# Calculated formation energy, density of states near the Fermi level and mean nearest-neighbour distance for crystals of space group I4mm

The table below lists the formation energy, density of states near the Fermi level and mean nearest-neighbour distance of 13 crystals of space group I4mm, all calculated with PBEsol in VASP.

```
crystal     formation energy (eV/atom)  DOS within 0.2 eV of the Fermi level (states/eV per atom)  mean nearest-neighbour distance (Å)
HfTiVN3                        −1.6758                                                       0.51                                2.053
ZrHfTiN3                       −1.9322                                                       0.35                                2.170
CoNiMoSi6                      −0.3855                                                       0.32                                2.320
ScNiPtSi2                      −0.7962                                                       0.48                                2.419
Al3CoCu                        −0.3034                                                       0.38                                2.492
ErMn2AlAs                      −0.3654                                                       3.61                                2.525
BaCuSnS4                       −0.5349                                                       0.66                                2.582
SrPd2AsP                       −0.8378                                                       0.38                                2.584
GaCuAg                         −0.0274                                                       0.24                                2.602
LaInRh2Pb                      −0.3749                                                       0.59                                2.770
CdSn4Te3S2                     −0.3083                                                       0.20                                2.868
In2PdSn2                       −0.1872                                                       0.48                                3.017
In4Ag2Sn                        0.0094                                                       0.44                                3.027
```

The formation energy ranged from −1.9322 eV/atom for ZrHfTiN3 to 0.0094 eV/atom for In4Ag2Sn, so these two crystals had the lowest and the highest formation energy in the set. The mean nearest-neighbour distance and the formation energy mostly rose together: crystals with a larger mean nearest-neighbour distance generally showed a higher formation energy. The tendency did not hold for SrPd2AsP and CoNiMoSi6. Although the mean nearest-neighbour distance of SrPd2AsP was larger (2.584 Å, compared with 2.320 Å), its formation energy came out lower (−0.8378 eV/atom, compared with −0.3855 eV/atom). A nearly equal mean nearest-neighbour distance did not mean a similar formation energy: SrPd2AsP (2.584 Å) and GaCuAg (2.602 Å) gave a formation energy of −0.8378 eV/atom and −0.0274 eV/atom, respectively. We compared the 3 crystals that contain indium with the rest: their mean formation energy was −0.1842 eV/atom, compared with −0.7167 eV/atom for the others.